## Calculated effective electron mass, effective hole mass and mean nearest-neighbour distance, crystals that contain magnesium

Below: effective electron mass, effective hole mass and mean nearest-neighbour distance for 13 crystals that contain magnesium, as calculated with PBEsol in VASP 6.6.1.

| crystal | structure | electron mass (mₑ) | hole mass (mₑ) | mean nearest-neighbour distance (Å) |
|---|---|---|---|---|
| Li4Mg4Bi3As | P-43m | 0.1 | 0.12 | 2.7910 |
| Mg3Zn3Cd2Te8 | Cmm2 | 0.1 | 0.26 | 2.7058 |
| MgPbSeS | P-6m2 | 0.7 | 0.30 | 2.7980 |
| Mg3CdTe4 | Pm | 0.2 | 0.41 | 2.7898 |
| MgSe | zinc blende | 0.2 | 0.49 | 2.5706 |
| Mg3As2 | Pn-3m | 0.1 | 0.49 | 2.6688 |
| MgZn2CdS4 | R3m | 0.2 | 0.50 | 2.3625 |
| MgBeCd2S4 | P3m1 | 0.2 | 0.50 | 2.3461 |
| MgZn2CdO4 | I-42m | 0.2 | 0.51 | 1.9979 |
| Mg2Zn3CdO6 | P31m | 0.2 | 0.63 | 1.9819 |
| LaLuMgS4 | I4mm | 0.7 | 0.73 | 2.4825 |
| Mg2Zn2SiGeO8 | Imm2 | 0.3 | 1.16 | 1.8213 |
| Mg2TaMoO6 | R3 | 1.4 | 1.53 | 2.0046 |

The mean nearest-neighbour distance was largest for MgPbSeS (2.7980 Å) and smallest for Mg2Zn2SiGeO8 (1.8213 Å). In most cases, a crystal with a larger effective hole mass showed a smaller mean nearest-neighbour distance. One case ran the other way: LaLuMgS4, with the larger effective hole mass (0.73 mₑ against 0.50 mₑ for MgBeCd2S4), had a mean nearest-neighbour distance of 2.4825 Å, larger than the 2.3461 Å of MgBeCd2S4.